# Minimum direct gap and ionisation energy of films that contain strontium

The table below lists the minimum direct gap and ionisation energy of 17 films that contain strontium, which we calculate with PBEsol in VASP 6.6.1.

| crystal | crystal structure | film | minimum direct gap (eV) | ionisation energy (eV) |
|---|---|---|---|---|
| Sr3AlN3(0001) | P6_3/m | 13.3 Å | 0.56 | 3.4 |
| SrZnAsF(100) | – | 8 Å, As at the surface | 1.07 | 3.7 |
| SrCa3O4(11-20) | R-3m | 3.4 Å | 2.29 | 3.7 |
| SrCuSb(11-20) | P6_3/mmc | 8.9 Å | 0.79 | 3.7 |
| SrCaH4(010) | Pmc2_1 | 20.8 Å | 2.77 | 3.9 |
| SrCd2As2(10-11) | P-3m1 | 10.2 Å | 0.57 | 3.9 |
| BaSrTe2(110) | – | 9 Å, Ba at the surface | 1.60 | 3.9 |
| BaSrSn2S4(010) | – | 12 Å, Sr at the surface | 1.75 | 4.1 |
| Ba3Sr2S5(110) | – | 11 Å, Sr at the surface | 1.57 | 4.1 |
| Sr3Pb2S5(001) | – | 15 Å, Pb at the surface | 1.32 | 4.7 |
| Sr2SnO4(110) | Cmce | 13.0 Å | 2.44 | 5.3 |
| Sr3Cd2O5(001) | – | 13 Å, Cd at the surface | 0.90 | 5.8 |
| CsSrBr3(001) | Pnma | 12.1 Å | 4.05 | 6.6 |
| SrSb2O6(10-11) | P-31m | 14.0 Å | 2.23 | 6.8 |
| SrWO4(001) | I4_1/a | 11.8 Å | 4.36 | 7.2 |
| SrAs2O6(11-20) | P-31m | 7.4 Å | 2.50 | 7.2 |
| SrCl2(010) | Pnnm | 13.3 Å | 5.06 | 7.5 |

As a rule, where the minimum direct gap is larger, the ionisation energy is higher too. One departure is seen for SrCa3O4(11-20), whose minimum direct gap of 2.29 eV is larger than the 0.90 eV of Sr3Cd2O5(001), while its ionisation energy of 3.7 eV is lower than the 5.8 eV of Sr3Cd2O5(001). At the top of the range for minimum direct gap stands SrCl2(010) with 5.06 eV. At the bottom stands Sr3AlN3(0001) with 0.56 eV.